Elastic constant C11 and density across crystals of space group P-43m

Calculated elastic constant C11 and density for 13 crystals of space group P-43m. Method: LDA. Code: CP2K 2026.2. The mean atomic mass column comes from the formula, not from the calculations.

| crystal | C11 (GPa) | density (g/cm³) | mean atomic mass (u) |
|---|---|---|---|
| B4P3N | 413 | 3.172 | 18.8 |
| Al4P3N | 160 | 2.628 | 26.9 |
| Ge7C | 150 | 5.729 | 65.1 |
| Si5Sn3 | 119 | 4.270 | 62.1 |
| Si7C | 193 | 2.585 | 26.1 |
| Cs4TiSe4 | 34 | 4.399 | 99.5 |
| Al4SbAs3 | 105 | 3.969 | 56.8 |
| Zn4SeS3 | 112 | 4.660 | 54.6 |
| Si5C3 | 299 | 3.015 | 22.1 |
| Ga4P3N | 163 | 4.627 | 48.2 |
| TiAl3N4 | 281 | 3.616 | 23.1 |
| Cd3HgS4 | 78 | 5.646 | 83.3 |
| Si7Sn | 147 | 3.118 | 39.4 |

Largest value of elastic constant C11 is for B4P3N (413 GPa). Smallest is for Cs4TiSe4 (34 GPa). Crystals with a higher elastic constant C11 mostly have a lower mean atomic mass. Not without exceptions. One case that does not fit: Ge7C against Zn4SeS3. The elastic constant C11 of Ge7C is higher (150 GPa against 112 GPa). Its mean atomic mass is higher (65.1 u against 54.6 u). Series with one element swapped down its group: B4P3N 413 GPa, Al4P3N 160 GPa, Ga4P3N 163 GPa. Elastic constant C11 has no consistent trend.